Calculations with PBEsol in the unnamed code gave the change in volume per atom and distance to the site's neighbours for 16 point defects in crystals that contain cadmium, which are tabulated below.

```
crystal      crystal structure                                           defect  change in volume (%)  mean distance to neighbours (Å)
RbCd4As3                  R-3m                                          8.33% C                 -2.25                             2.22
CdPb3Te4                  R-3m                       Cu-doped, cell of 32 atoms                 -1.98                             2.86
KCdSb                   P4/nmm                       Ge-doped, cell of 24 atoms                 -1.67                             2.79
InCdSbS                    R3m                       Ag-doped, cell of 28 atoms                 -1.56                             2.63
CaCdGeP2                P6_3mc                       Sc-doped, cell of 40 atoms                 -1.33                             2.80
CdPbTeS                    R3m                                         7.69% As                 -0.94                             2.86
CdSiP2                   I-42d                                           10% Ga                 -0.91                             2.41
Cd3Pd               Cu3Au type                       Co-doped, cell of 32 atoms                 -0.68                             2.90
Sc6InCd                  P-6m2                       Zr-doped, cell of 24 atoms                 -0.26                             3.14
Cd2Sn2Sb3P                  C2                                           25% Bi                  0.00                             3.00
CdF2                    I4/mmm  2.5% O, −1.2% biaxial strain in the (001) plane                  0.08                             2.28
Zn3Cd2SeS4                 R3m                                         6.25% As                  0.51                             2.51
Cd2Co3Ni3N2               Pmmm                                            25% O                  1.07                             1.94
Cd3Hg2S5                   R3m                                            5% Bi                  2.03                             2.78
BeCdHgSe3                 P3m1                       Al-doped, cell of 24 atoms                  3.60                             2.53
Mg2ZnCdO4                 P3m1                                         6.25% Cl                  4.31                             2.38
```

Of the crystals listed, Mg2ZnCdO4 with 6.25% Cl had the largest change in volume per atom (4.31 %) and RbCd4As3 with 8.33% C the smallest (-2.25 %). The values gave no indication of a clear link between the distance to the site's neighbours and the change in volume per atom. A close match in distance to the site's neighbours between Ge-doped KCdSb (2.79 Å) and Cd3Hg2S5 with 5% Bi (2.78 Å) was not reflected in the change in volume per atom, which was -1.67 % and 2.03 %, respectively.